The table below gives the density, mean nearest-neighbour distance and formation energy of 15 crystals that contain cobalt, calculated with PBE in VASP 6.6.1. The mean atomic mass is not a calculated result but follows directly from the chemical formula.

| crystal | structure | mean atomic mass (u) | density (g/cm³) | mean nearest-neighbour distance (Å) | formation energy (eV/atom) |
|---|---|---|---|---|---|
| CoSnH3 | Cmcm | 36.1 | 5.418 | 1.47 | 0.20 |
| CoPtB2 | P2_1/m | 68.9 | 12.095 | 2.03 | -0.10 |
| Na2HfCoO4 | C2/m | 43.4 | 6.158 | 2.18 | -2.12 |
| CdCoO2 | Pmmm | 50.8 | 7.079 | 2.27 | -0.64 |
| Co2NiMoSi8 | R3m | 41.4 | 5.014 | 2.31 | -0.32 |
| CoCuSi4 | R-3m | 39.1 | 4.715 | 2.33 | -0.15 |
| CoNi2RuSi8 | R-3m | 41.8 | 5.092 | 2.35 | -0.38 |
| CoNiIrSi6 | I4mm | 53.2 | 6.346 | 2.35 | -0.45 |
| CoCu | Cmmm | 61.2 | 8.797 | 2.45 | 0.19 |
| Fe4Co | I4/mmm | 56.5 | 8.112 | 2.45 | 0.10 |
| Ti4Co7Ge6 | Im-3m | 61.2 | 7.689 | 2.47 | -0.51 |
| Hf2CoP | P2_1/m | 111.7 | 11.469 | 2.47 | -0.94 |
| FeCo | WC type | 57.4 | 8.406 | 2.50 | 0.11 |
| Co3Ru3WMo | P-6m2 | 95.0 | 12.088 | 2.60 | -0.02 |
| TiCo2Bi | Heusler | 93.7 | 10.305 | 2.70 | 0.05 |

Taken as a whole, the table suggests that a larger mean nearest-neighbour distance usually accompanies a higher mean atomic mass. An exception is CoPtB2 compared with CoNi2RuSi8: although the mean atomic mass of CoPtB2 is higher (68.9 u against 41.8 u), its mean nearest-neighbour distance is smaller (2.03 Å against 2.35 Å). The largest mean nearest-neighbour distance in the table belongs to TiCo2Bi (2.70 Å). The smallest mean nearest-neighbour distance belongs to CoSnH3 (1.47 Å).